The table reports Drude plasma energy and density of states near the Fermi level for 12 crystals of space group P4/mmm. These values were not measured but calculated, with r2SCAN in the unnamed code.

| crystal | Drude plasma energy (eV) | DOS within 0.2 eV of the Fermi level (states/eV per atom) |
|---|---|---|
| InCuPd2 | 5.061 | 0.2 |
| HfTaC2 | 6.729 | 0.3 |
| ZrTaC2 | 6.486 | 0.3 |
| TiTaC2 | 6.430 | 0.3 |
| GaInAg2 | 9.184 | 0.3 |
| InAg2Sn | 8.489 | 0.3 |
| Nb2RuMo | 4.475 | 0.4 |
| Al2PtW | 6.601 | 0.4 |
| In2Ni | 6.662 | 0.5 |
| Ti3Al2W | 2.796 | 0.6 |
| AgIr2W | 7.157 | 0.7 |
| La2CuAu | 5.099 | 0.8 |

The Drude plasma energy is highest for GaInAg2 (9.184 eV) and lowest for Ti3Al2W (2.796 eV). The density of states near the Fermi level and the Drude plasma energy do not appear to be related in any systematic way here. In the sequence TiTaC2 6.430 eV, ZrTaC2 6.486 eV, HfTaC2 6.729 eV, only one element changes, moving down its group, and the Drude plasma energy increases throughout. When the table is divided into the 3 crystals that contain silver and the others, mean Drude plasma energies of 8.277 eV and 5.593 eV are found, respectively.